Table of change in volume per atom and distance to the site's neighbours for point defects in crystals that contain antimony

Below, 7 point defects in crystals that contain antimony are listed together with their change in volume per atom and distance to the site's neighbours. All values were obtained from calculations with PET-OMat-S in UPET.

| crystal | crystal structure | defect | change in volume (%) | mean distance to neighbours (Å) |
|---|---|---|---|---|
| La3SbO3 | C2/m | 25% Ge | −0.49 | 3.81 |
| Ca4Sb2Se | P-6m2 | 12.5% Sn | −0.10 | 3.14 |
| Sb | C2/m | 6.25% Ge, +0.75% biaxial strain in the (11-20) plane | −1.36 | 3.08 |
| Mg3Sb2 | P-3m1 | Ag-doped, −1.5% biaxial strain in the (0001) plane, cell of 45 atoms | −0.08 | 3.07 |
| AlSb | zinc blende | 6.25% Pb | 2.12 | 2.97 |
| In3Sb2As | P3m1 | 16.7% Pb | 3.25 | 2.87 |
| Co3Ni3Sb2 | P4mm | 16.7% Cu | 0.91 | 2.63 |

Among the crystals listed, La3SbO3 with 25% Ge has the largest distance to the site's neighbours, at 3.81 Å, and Co3Ni3Sb2 with 16.7% Cu the smallest, at 2.63 Å. A larger change in volume per atom is in general accompanied by a smaller distance to the site's neighbours. One departure is seen for La3SbO3 with 25% Ge, whose change in volume per atom of −0.49 % is larger than the −1.36 % of Sb with 6.25% Ge, while its distance to the site's neighbours of 3.81 Å is larger than the 3.08 Å of Sb with 6.25% Ge.